# Table of ionisation energy and minimum direct gap for films with (111) faces

Below, 15 films with (111) faces are listed together with their ionisation energy and minimum direct gap. All values were obtained from calculations with r2SCAN in VASP 6.6.1. Before the present calculations, all structures had been relaxed using PBEsol.

| crystal | crystal structure | film | ionisation energy (eV) | minimum direct gap (eV) |
|---|---|---|---|---|
| Sr3Cl2F4(111) | – | 10 Å, Cl at the surface | 9.0 | 5.966 |
| CaF2(111) | fluorite | 12.5 Å | 8.5 | 7.850 |
| SrF2(111) | – | 10 Å, F at the surface | 8.2 | 7.357 |
| CaCl2(111) | fluorite | 7.6 Å | 7.7 | 5.914 |
| CaICl(111) | – | 8 Å, I at the surface | 7.4 | 4.963 |
| CaClF(111) | – | 8 Å, F at the surface | 6.5 | 5.718 |
| Si3Cl(111) | – | 9 Å, H-capped, Cl at the surface | 5.9 | 1.872 |
| Cs2TeI6(111) | Fm-3m | 20.1 Å | 5.9 | 1.590 |
| Sr3H2F4(111) | – | 10 Å, H at the surface | 5.9 | 5.250 |
| Cs2SnI6(111) | Fm-3m | 13.3 Å | 5.9 | 0.570 |
| Si3Br(111) | – | 9 Å, H-capped, Br at the surface | 5.5 | 1.847 |
| Ag8SeO3(111) | – | 11 Å, Se at the surface | 5.2 | 0.880 |
| Ag2O(111) | – | 11 Å, O at the surface | 5.1 | 0.608 |
| Ca2OsH6(111) | Fm-3m | 16.5 Å | 3.9 | 3.099 |
| Na2O(111) | antifluorite | 19.2 Å | 3.2 | 2.097 |

Among the crystals listed, Sr3Cl2F4(111) has the highest ionisation energy, at 9.0 eV, and Na2O(111) the lowest, at 3.2 eV. Crystals with a higher ionisation energy tend to have a larger minimum direct gap as well. The tendency is not followed by Cs2SnI6(111) and Na2O(111). Although the ionisation energy of Cs2SnI6(111) is higher (5.9 eV against 3.2 eV), its minimum direct gap is smaller than that of Na2O(111) (0.570 eV against 2.097 eV). For the 3 crystals that contain oxygen, the mean ionisation energy amounts to 4.5 eV. For all others it is 6.7 eV.